Density and volume per atom of crystals that contain erbium

The density and volume per atom of 13 crystals that contain erbium are given in the table. All of them were obtained from calculations with PET-OMat-S in UPET.

```
crystal            density (g/cm³)  volume per atom (Å³)
ErSb (rock salt)              8.23                 29.16
ThErAu2 (Pmma)               13.13                 25.08
ErZrHf2 (Pmm2)               10.58                 24.16
ErAu (Cmcm)                  12.98                 23.31
ErP (rock salt)               7.44                 22.11
LiErHg2 (Heusler)            10.90                 21.91
ErPt4Re (F-43m)              17.85                 17.58
RbErO2 (R-3m)                 6.92                 17.08
ErNbO4 (I-4m2)                6.02                 14.91
ErTaO4 (I-4m2)                7.73                 14.75
GdErV2O8 (I-4m2)              5.54                 13.84
ErVO4 (I-4m2)                 5.76                 13.56
ErScC4 (Pmmm)                 7.25                  9.93
```

The density ranges from 5.54 g/cm³ for GdErV2O8 up to 17.85 g/cm³ for ErPt4Re. There is a tendency for a larger volume per atom to go with a higher density. It is a tendency, not a strict rule. The tendency does not hold for ErSb and ErPt4Re. Although ErSb has a larger volume per atom (29.16 Å³ against 17.58 Å³), its density (8.23 g/cm³) is lower than that of ErPt4Re (17.85 g/cm³). Density is the mean atomic mass divided by the volume per atom. With mass in u and volume in Å³, multiply by 1.6605 to get g/cm³.